# Films that contain oxygen compared by ionisation energy, electron affinity and band gap

The table below lists the ionisation energy, electron affinity and band gap of 13 films that contain oxygen, all calculated with r2SCAN+rVV10 in the unnamed plane-wave code.

```
crystal,crystal structure,film,ionisation energy (eV),electron affinity (eV),band gap (eV)
ThHfSi2O8(100),I-4m2,6.9 Å,7.339,2.8,4.55
LiNbO3(0001),R-3,14.2 Å,6.990,2.6,4.43
MgO(001),rock salt,12.6 Å,5.464,1.2,4.24
HfO2(110),P4_2/mnm,13.8 Å,7.674,3.5,4.22
LiTaO3(11-20),R3c,7.8 Å,7.336,3.7,3.59
ZnMoO4(001),P2/c,7.3 Å,7.910,5.3,2.64
MgZnO2(010),Pmc2_1,11.2 Å,5.181,3.0,2.15
AlInO3(10-10),P6_3/mmc,5.6 Å,6.255,4.1,2.13
MgVO3(010),Cmcm,5.1 Å,5.068,3.3,1.74
Mn2As2O7(110),C2/m,10.4 Å,5.673,4.2,1.49
Sr2Ca2BiSbO(100),I4mm,4.8 Å,3.108,2.4,0.68
InCuO2(11-20),P6_3/mmc,5.0 Å,4.556,4.1,0.47
CdO(001),rock salt,18.8 Å,5.001,4.8,0.19
```

There is a general tendency for the band gap to be larger where the ionisation energy is higher, with some exceptions. ZnMoO4(001) and LiNbO3(0001) go against it. The ionisation energy of ZnMoO4(001) is higher than that of LiNbO3(0001) (7.910 eV and 6.990 eV), but the band gap of ZnMoO4(001) is smaller: 2.64 eV compared with 4.43 eV.

The same thing happens with LiTaO3(11-20) and MgO(001). The ionisation energy of LiTaO3(11-20) is higher than that of MgO(001) (7.336 eV vs. 5.464 eV), yet its band gap is smaller (3.59 eV vs. 4.24 eV). At the top end for ionisation energy is ZnMoO4(001) with 7.910 eV. At the bottom is Sr2Ca2BiSbO(100) with 3.108 eV.